Data brief: net spin moment per atom and mean nearest-neighbour distance of single layers

For 11 single layers, the net spin moment per atom and mean nearest-neighbour distance were calculated with r2SCAN+rVV10 using VASP. The results are tabulated below.

| crystal | net moment per atom (μB) | mean nearest-neighbour distance (Å) |
|---|---|---|
| FeBr2 | 1.333 | 2.6050 |
| VTeSe | 0.333 | 2.5627 |
| NiBr2 | 0.667 | 2.5379 |
| CrBr3 | 0.750 | 2.5041 |
| FeCl2 | 1.333 | 2.4516 |
| CrSBr | 1.000 | 2.4278 |
| CrCl3 | 0.750 | 2.3447 |
| MnPS3 | 1.000 | 2.1431 |
| CrPS4 | 0.500 | 2.0986 |
| CrClO | 1.000 | 2.0915 |
| CoC2S2N2 | 0.143 | 1.4000 |

For FeBr2 the mean nearest-neighbour distance was 2.6050 Å and the net spin moment per atom 1.333 μB. For VTeSe the mean nearest-neighbour distance was close, at 2.5627 Å, but the net spin moment per atom was 0.333 μB. The mean nearest-neighbour distance and the net spin moment per atom showed no evident connection across these crystals.